This table gives the density of states near the Fermi level, formation energy and mean nearest-neighbour distance of 9 crystals of space group P6/mmm. The values come from PBE calculations run in CP2K.

| crystal | DOS within 0.2 eV of the Fermi level (states/eV per atom) | formation energy (eV/atom) | mean nearest-neighbour distance (Å) |
|---|---|---|---|
| ZrTi2 | 1.1 | 0.0338 | 2.8276 |
| LaPt5 | 0.8 | -0.7244 | 2.7936 |
| SrGa2 | 0.5 | -0.5031 | 2.8544 |
| RhSn | 0.3 | -0.3351 | 2.7555 |
| IrSn | 0.3 | -0.0165 | 2.7711 |
| ZrC2 | 0.3 | 0.7144 | 2.0678 |
| NaPt3B | 0.3 | -0.4298 | 2.2866 |
| LuB2 | 0.3 | -0.6964 | 2.1216 |
| Li2Pt | 0.2 | -0.5251 | 2.5066 |

Among these crystals, the mean nearest-neighbour distance is largest for SrGa2 (2.8544 Å). It is smallest for ZrC2 (2.0678 Å). The density of states near the Fermi level and the mean nearest-neighbour distance tend to rise together. Where the density of states near the Fermi level is higher, the mean nearest-neighbour distance is mostly larger too. ZrC2 and Li2Pt form an exception. The density of states near the Fermi level of ZrC2 is 0.3 states/eV per atom, against 0.2 states/eV per atom for Li2Pt. The mean nearest-neighbour distance of ZrC2 is 2.0678 Å, which is smaller than the 2.5066 Å of Li2Pt.